Crystals of space group Pm: computed Young's modulus and density

We calculate the Young's modulus and density of 9 crystals of space group Pm with SevenNet-l3i5, using SevenNet 0.13.0, and collect the results in the table below.

| crystal | Young's modulus (GPa) | density (g/cm³) |
|---|---|---|
| Zr2Hf2Si3Ge | 153 | 8.1 |
| Mn2Co4WMoP4 | 170 | 8.8 |
| Ni7PdSiGe7 | 106 | 7.9 |
| Hf2V2Si3Ge | 152 | 8.1 |
| Al8As3P5 | 97 | 2.8 |
| Co2Pt2Si3Ge | 128 | 10.0 |
| Ni4Si3Ge | 138 | 6.5 |
| Hf2Ti2Si3Ge | 177 | 7.7 |
| NiPt3Si2Ge2 | 85 | 11.5 |

The Young's modulus does not follow the density in any clear way across these crystals. The Young's modulus is highest for Hf2Ti2Si3Ge, at 177 GPa, and lowest for NiPt3Si2Ge2, at 85 GPa. The 3 crystals that contain hafnium have a mean Young's modulus of 161 GPa, and the others have one of 121 GPa.